**Table of band gap and electron affinity for films with (110) faces**

This table contains 13 films with (110) faces with their band gap and electron affinity, calculated with PW91 in SIESTA. All structures had been relaxed beforehand using PBE.

```
crystal,crystal structure,film,band gap (eV),electron affinity (eV)
GaP(110),–,"12 Å, P at the surface",1.20,3.98
NbBO4(110),I4_1/amd,4.4 Å,2.37,5.41
Rb2KCrF6(110),Fm-3m,6.3 Å,2.28,1.57
Ge(110),Ia-3,"7.5 Å, H-capped",0.52,3.97
Ga3SbP2(110),–,"12 Å, Sb at the surface",0.30,3.70
InBi(110),zinc blende,4.8 Å,0.84,3.45
CsKTe3(110),Cmc2_1,20.8 Å,0.55,3.62
Ga3AsP2(110),–,"12 Å, As at the surface",1.12,3.84
Lu2Si2O7(110),C2/m,5.3 Å,3.60,2.68
AlP(110),zinc blende,7.8 Å,1.45,4.22
SiGe(110),zinc blende,"7.9 Å, H-capped",1.35,3.27
InAs(110),zinc blende,6.5 Å,0.59,4.28
GaSb(110),zinc blende,11.0 Å,0.50,3.92
```

There is no evident relation between band gap and electron affinity among these crystals. The largest value of electron affinity belongs to NbBO4(110) (5.41 eV), the smallest to Rb2KCrF6(110) (1.57 eV).